# Calculated band gaps of crystals of space group Pm

This table records the band gaps calculated for 8 crystals of space group Pm. The unnamed code was used with HSE06 throughout. Structural relaxation had been done beforehand with PBEsol. The column of mean atomic mass was derived from the formulas alone.

```
crystal     mean atomic mass (u)  band gap (eV)
PdPt3TeSe3                132.02          0.338
PdPt3TeS3                 114.43          0.741
AlGa2As3                   65.20          1.766
Al3In9S14                  60.12          0.000
Sn2CN4                     43.64          0.987
MgZn2CdO4                  41.43          2.417
YSc4InN6                   38.97          1.560
Al5B3N8                    17.46          5.157
```

Of the crystals in the table, Al5B3N8 had the largest band gap, at 5.157 eV, and Al3In9S14 the smallest, at 0.000 eV. Crystals with a higher mean atomic mass mostly had a smaller band gap.

One counterexample was PdPt3TeS3, whose mean atomic mass of 114.43 u was higher than that of Al3In9S14, at 60.12 u. Its band gap, 0.741 eV, was nevertheless larger than the 0.000 eV found for Al3In9S14. Averaged over the 3 crystals that contain nitrogen, the band gap was 2.568 eV. For the rest it was 1.052 eV.